**Volume per atom and effective hole mass for crystals of space group C2/m**

The calculations covered 9 crystals of space group C2/m. They were done in the unnamed code with PBEsol. The table records the volume per atom and effective hole mass for each.

```
crystal     volume per atom (Å³)  hole mass (mₑ)
Cu2Ag2TeO6                13.834            2.23
Li3Al2GaO6                 8.316            1.32
Si3CO8                     7.661            1.48
Li3Ag5O4                  14.320            0.83
Sc4Ga3N7                  10.453            0.52
Ti3Pb2O8                  13.522            0.62
GaBiO3                    14.349            1.84
BaMg2Hg3O6                15.894            2.51
Mg6Se5S                   19.750            0.37
```

Mg6Se5S had the largest volume per atom in the table, 19.750 Å³. Si3CO8 had the smallest, 7.661 Å³. Knowing the volume per atom did not help to predict the effective hole mass here. The two were not clearly related. Li3Ag5O4 and GaBiO3 had nearly the same volume per atom, 14.320 Å³ and 14.349 Å³. Their effective hole mass differed clearly: 0.83 mₑ against 1.84 mₑ. These were calculated crystals. The calculations did not show that all can be made, and some exist only on paper.